**Young's modulus and mean nearest-neighbour distance across a set of crystals of the CsCl type**

Below are Young's modulus and mean nearest-neighbour distance for 15 crystals of the CsCl type. Every value is a calculated result. The calculations used PBE and were run in SIESTA.

<table>
<tr><th>crystal</th><th>Young's modulus (GPa)</th><th>mean nearest-neighbour distance (Å)</th></tr>
<tr><td>TiRu</td><td>285.5</td><td>2.6737</td></tr>
<tr><td>AlRu</td><td>280.1</td><td>2.6047</td></tr>
<tr><td>HfRu</td><td>249.0</td><td>2.8151</td></tr>
<tr><td>AlRh</td><td>241.9</td><td>2.6059</td></tr>
<tr><td>ZrRu</td><td>221.0</td><td>2.8358</td></tr>
<tr><td>TaNb</td><td>136.6</td><td>2.8734</td></tr>
<tr><td>AlPd</td><td>134.8</td><td>2.6621</td></tr>
<tr><td>ScCu</td><td>119.1</td><td>2.8122</td></tr>
<tr><td>MgAu</td><td>94.3</td><td>2.8641</td></tr>
<tr><td>LaHg</td><td>49.1</td><td>3.3605</td></tr>
<tr><td>LiMg</td><td>48.4</td><td>2.9708</td></tr>
<tr><td>CaLa</td><td>38.8</td><td>3.7020</td></tr>
<tr><td>CsBr</td><td>22.5</td><td>3.7216</td></tr>
<tr><td>CsAu</td><td>19.5</td><td>3.7507</td></tr>
<tr><td>KNa</td><td>7.4</td><td>4.0687</td></tr>
</table>

Sorting by mean nearest-neighbour distance gives a rough picture of the Young's modulus. Crystals with a larger mean nearest-neighbour distance mostly have a lower Young's modulus. The tendency does not hold for every pair. For HfRu, the mean nearest-neighbour distance is larger than for AlPd (2.8151 Å and 2.6621 Å), but the Young's modulus is higher (249.0 GPa and 134.8 GPa).